Calculations with r2SCAN in VASP gave the maximum shift of a host atom, defect formation energy and outward shift of the neighbours of the 10 point defects in crystals that contain yttrium listed here.

| crystal | crystal structure | defect | max. shift of a host atom (Å) | defect formation energy (eV) | mean outward shift of neighbours (Å) |
|---|---|---|---|---|---|
| LaYO3 | P3m1 | La vacancy, cell of 29 atoms | 0.6 | 13.568 | 0.312 |
| YRu2Si2 | I4/mmm | Y-on-Ru antisite, cell of 25 atoms | 0.3 | 3.487 | 0.276 |
| Y2PF3 | Cmmm | F vacancy (site 1 of 2), cell of 23 atoms | 0.2 | 6.272 | 0.125 |
| YScN2 | P4/mmm | Y vacancy, cell of 31 atoms | 0.1 | 9.683 | 0.100 |
| Y3InP4 | Pm-3m | P vacancy (next to 6 Y), cell of 31 atoms | 0.1 | 3.373 | 0.060 |
| YSc5N6 | P2/m | Y-on-Sc antisite (site 2 of 3), cell of 24 atoms | 0.1 | 0.930 | 0.058 |
| Cs2LiYCl6 | Fm-3m | Cs vacancy, cell of 29 atoms | 0.1 | 6.218 | 0.032 |
| YGa2 | P6/mmm | Y vacancy, cell of 23 atoms | 0.0 | 1.810 | 0.003 |
| YAlSi | Cmcm | Al-on-Y antisite, cell of 36 atoms | 0.1 | 3.437 | -0.032 |
| YIr2 | cubic Laves | Ir-on-Y antisite, cell of 24 atoms | 0.2 | 1.146 | -0.061 |

No crystal in the table exceeded the La vacancy in LaYO3 in defect formation energy, which came to 13.568 eV, and none fell below the Y-on-Sc antisite in YSc5N6, at 0.930 eV. Crystals with a higher defect formation energy tended to have a larger outward shift of the neighbours as well. An exception was the Al-on-Y antisite in YAlSi: its defect formation energy of 3.437 eV was higher than the 0.930 eV of the Y-on-Sc antisite in YSc5N6, yet its outward shift of the neighbours, -0.032 Å, was smaller than that of the Y-on-Sc antisite in YSc5N6, 0.058 Å. With a defect formation energy of 3.487 eV, the Y-on-Ru antisite in YRu2Si2 was close to the Al-on-Y antisite in YAlSi (3.437 eV), but its outward shift of the neighbours of 0.276 Å differed clearly from the -0.032 Å of the Al-on-Y antisite in YAlSi.